Band gap and volume per atom across a set of crystals of space group R-3c that contain oxygen

In VASP, with LDA, the band gap and volume per atom were calculated for 19 crystals of space group R-3c that contain oxygen, and the table reports the results. Mean atomic masses in the table follow directly from the formulas and are not results of the calculations.

| crystal | band gap (eV) | volume per atom (Å³) | mean atomic mass (u) |
|---|---|---|---|
| Y2O3 | 4.4 | 13.932 | 45.16 |
| ScBO3 | 4.2 | 9.693 | 20.75 |
| Sc2O3 | 4.2 | 11.264 | 27.58 |
| SrHfO3 | 4.1 | 13.138 | 62.82 |
| ScAlO3 | 4.0 | 9.166 | 23.99 |
| SrZrO3 | 3.7 | 13.452 | 45.37 |
| Ba3W2O9 | 3.4 | 14.185 | 65.98 |
| LiTaO3 | 3.2 | 10.364 | 47.18 |
| Ba3NaSbO6 | 3.1 | 16.062 | 59.34 |
| NaNO3 | 3.0 | 11.221 | 17.00 |
| Sr3Te2O9 | 2.3 | 12.936 | 47.29 |
| SrSnO3 | 2.1 | 12.999 | 50.87 |
| SeO3 | 0.8 | 9.419 | 31.74 |
| TaCuO3 | 0.8 | 10.713 | 58.50 |
| NbCuO3 | 0.4 | 10.663 | 40.89 |
| YCrO3 | 0.2 | 10.408 | 37.78 |
| V2O3 | 0.0 | 9.089 | 29.98 |
| Fe2O3 | 0.0 | 8.213 | 31.94 |
| Ti2O3 | 0.0 | 9.949 | 28.75 |

The mean atomic mass and the volume per atom tend to rise together: crystals with a higher mean atomic mass mostly show a larger volume per atom. The tendency does not hold for Fe2O3 and NaNO3. Of the two, Fe2O3 has the higher mean atomic mass (31.94 u against 17.00 u), while its volume per atom is smaller: 8.213 Å³ against 11.221 Å³. The volume per atom ranges from 8.213 Å³ for Fe2O3 to 16.062 Å³ for Ba3NaSbO6. On average, the volume per atom is 13.131 Å³ for the 4 crystals that contain strontium and 10.956 Å³ for the rest. Ba3NaSbO6 and TaCuO3 have nearly the same mean atomic mass (59.34 u and 58.50 u) but clearly different volumes per atom: 16.062 Å³ and 10.713 Å³. Volumes from LDA are usually slightly smaller than measured ones, which makes the densities slightly too high.